Crystals that contain oxygen: band gap and effective electron mass

CP2K calculations at the PBE level were carried out for 9 crystals that contain oxygen, and the resulting band gap and effective electron mass are tabulated below. The crystal structures were relaxed beforehand with PBEsol. A calculation with PBE usually yields band gaps that are smaller than measured.

```
crystal        structure  band gap (eV)  electron mass (mₑ)
Zr3HfO8             C2/c            4.2               0.827
LaLuAl2O6          I-42m            3.8               0.643
La3YAl4O12         Im-3m            3.2               0.444
Al2SnO5             Pnma            2.7               0.365
LiSbO2              C2/c            1.9               0.595
SiGe2SnO8           Imm2            1.6               0.246
SrTi2SnO6          Fm-3m            1.4               0.584
MgZn2CdO4           P2/m            0.6               0.190
Mg4SiGe2SnO12         P1            0.5               0.281
```

Where the effective electron mass is larger, the band gap is, as a rule, larger too. An exception is formed by LiSbO2 and La3YAl4O12: the effective electron mass of LiSbO2 (0.595 mₑ) is larger than that of La3YAl4O12 (0.444 mₑ), yet its band gap (1.9 eV) is smaller than that of La3YAl4O12 (3.2 eV). The effective electron mass ranges from 0.190 mₑ for MgZn2CdO4 to 0.827 mₑ for Zr3HfO8.